We calculated density of states near the Fermi level and work function for 12 films with (001) faces that contain germanium. The method was r2SCAN, and the program was VASP 6.6.1. The crystal structures were relaxed beforehand with PBE.

| crystal | crystal structure | film | DOS within 0.2 eV of the Fermi level (states/eV per atom) | work function (eV) |
|---|---|---|---|---|
| NiPdGe(001) | P4/nmm | 18.9 Å | 0.17 | 4.348 |
| Ni3Si2Ge(001) | – | 8 Å, Ge at the surface | 0.36 | 4.642 |
| Ta2NbGe6(001) | C222 | 20.5 Å | 0.53 | 4.441 |
| WSiGe(001) | Cmcm | 11.6 Å | 0.56 | 4.378 |
| Ta3Si3GeSn2(001) | – | 13 Å, Sn at the surface | 0.58 | 4.284 |
| MnGe(001) | P2_13 | 7.1 Å | 0.59 | 4.378 |
| Ta3Si5Ge(001) | C2 | 13.3 Å | 0.59 | 4.271 |
| FeGe(001) | P2_13 | 4.7 Å | 0.67 | 4.578 |
| AlNi2Ge(001) | – | 10 Å, Ge at the surface | 0.71 | 4.699 |
| CoIrSiGe(001) | P2_1 | 9.6 Å | 0.71 | 4.758 |
| TiGe2(001) | Fddd | 6.6 Å | 1.00 | 4.172 |
| NiPd2RuGe2(001) | P-4m2 | 6.5 Å | 1.06 | 4.681 |

- The largest work function belongs to CoIrSiGe(001). The smallest belongs to TiGe2(001).
- No clear pattern links the density of states near the Fermi level to the work function in this set.
- Averaged over the 4 crystals that contain nickel, the work function is 4.593 eV. The remaining crystals give 4.407 eV.